**A data brief on films with (11-20) faces: surface energy and band gap**

We calculated the surface energy and band gap of 12 films with (11-20) faces with r2SCAN, using GPAW. The results are summarized in the table.

| crystal | crystal structure | film | surface energy (J/m²) | band gap (eV) |
|---|---|---|---|---|
| V2AsC(11-20) | P6_3/mmc | 7.7 Å | 2.28 | 0.000 |
| TaSi2(11-20) | P6_222 | 6.4 Å | 2.20 | 0.000 |
| TiTaSi2(11-20) | R-3m | 7.1 Å | 1.92 | 0.000 |
| Y2C(11-20) | R-3m | 7.1 Å | 1.34 | 0.000 |
| NiSb(11-20) | NiAs type | 5.9 Å | 1.10 | 0.000 |
| PdAs2O6(11-20) | P-31m | 9.8 Å | 0.88 | 0.449 |
| MgCdS2(11-20) | R-3m | 15.2 Å | 0.86 | 1.339 |
| BaPt(11-20) | NiAs type | 7.5 Å | 0.76 | 0.000 |
| Li2S(11-20) | P6_3/mmc | 3.9 Å | 0.45 | 3.503 |
| ZnBeCdSe3(11-20) | P3m1 | 7.9 Å | 0.29 | 2.429 |
| ZnHgSe2(11-20) | P3m1 | 4.1 Å | 0.18 | 2.340 |
| HgZnTe2(11-20) | R3m | 4.4 Å | 0.17 | 1.990 |

Crystals with a higher surface energy tend to have a smaller band gap. The trend does not hold for Li2S(11-20) and HgZnTe2(11-20). Although Li2S(11-20) has a higher surface energy (0.45 J/m² versus 0.17 J/m²), its band gap is larger, at 3.503 eV compared with 1.990 eV. PdAs2O6(11-20) and BaPt(11-20) likewise depart from the pattern. The surface energy is higher for PdAs2O6(11-20) (0.88 J/m²) than for BaPt(11-20) (0.76 J/m²), whereas the band gap is larger for PdAs2O6(11-20) (0.449 eV) than for BaPt(11-20) (0.000 eV). The mean surface energy is 0.21 J/m² among the 3 crystals that contain zinc and 1.31 J/m² among those that do not.